Using r2SCAN+D3(BJ)-ATM in the unnamed plane-wave code, we computed the mean nearest-neighbour distance and minimum direct gap of 10 crystals of four elements. The table summarizes these results. The calculations do not produce the mean atomic mass. We obtain it from the formula of each crystal.

```
crystal     structure  mean atomic mass (u)  mean nearest-neighbour distance (Å)  minimum direct gap (eV)
AlGaIn4As6         Cm                  83.8                                2.509                     0.57
BeCdTeSe         Pmm2                  82.0                                2.434                     1.49
Ba2TaBiO6         R-3                  76.1                                2.173                     2.92
TiSn2Se3S3       P3m1                  68.7                                2.572                     0.55
BaZnSO           Cmcm                  62.7                                2.278                     3.02
Al4SbAs2P        Amm2                  51.3                                2.438                     1.05
AlGaAg2O4        R-3m                  47.1                                1.989                     2.75
SrCaTi2O6       I-42m                  31.9                                2.061                     2.63
Li3AlGa2S6         C2                  31.6                                2.320                     2.31
Si2GeSnO8          Pm                  31.3                                1.825                     3.27
```

We observe an inverse trend between the minimum direct gap and the mean nearest-neighbour distance. Exceptions may occur. BaZnSO and AlGaAg2O4 form an exception. BaZnSO leads in minimum direct gap, with 3.02 eV against 2.75 eV. Its mean nearest-neighbour distance is larger nonetheless, with 2.278 Å against 1.989 Å. The minimum direct gap spans from 0.55 eV for TiSn2Se3S3 to 3.27 eV for Si2GeSnO8. Such calculations leave open whether each of these crystals can be made. Some are so far known only on paper.